### Calculated minimum direct gaps of crystals that contain hafnium

In this round I calculated minimum direct gaps for 9 crystals that contain hafnium using GPAW 26.7.0 with PBE, and I list the values here. The column of mean atomic mass is derived from the formula of each crystal rather than calculated.

```
crystal    structure  minimum direct gap (eV)  mean atomic mass (u)
HfSe2          I-42d                      2.3                 112.1
ZrHfC2           R3m                      0.4                  73.4
HfCdO3          C2/m                      2.7                  67.8
SrHf2SnO6     P4/mmm                      3.0                  65.9
HfCd4SnO8       P2/m                      0.9                  62.5
Rb2HfCl6       Fm-3m                      4.1                  62.5
Sr2HfSnO6      Fm-3m                      3.8                  56.8
ZrHf2GeO8         Cm                      2.9                  54.1
ZrHfSi2O8         P1                      5.0                  37.8
```

On the whole, a lower mean atomic mass is mostly found in the crystals whose minimum direct gap is larger. The trend fails for Rb2HfCl6 and ZrHf2GeO8. Rb2HfCl6 leads in minimum direct gap, 4.1 eV to 2.9 eV, and yet its mean atomic mass of 62.5 u is higher than the 54.1 u of ZrHf2GeO8. Among these results, ZrHfC2 has the smallest minimum direct gap (0.4 eV) and ZrHfSi2O8 the largest minimum direct gap (5.0 eV).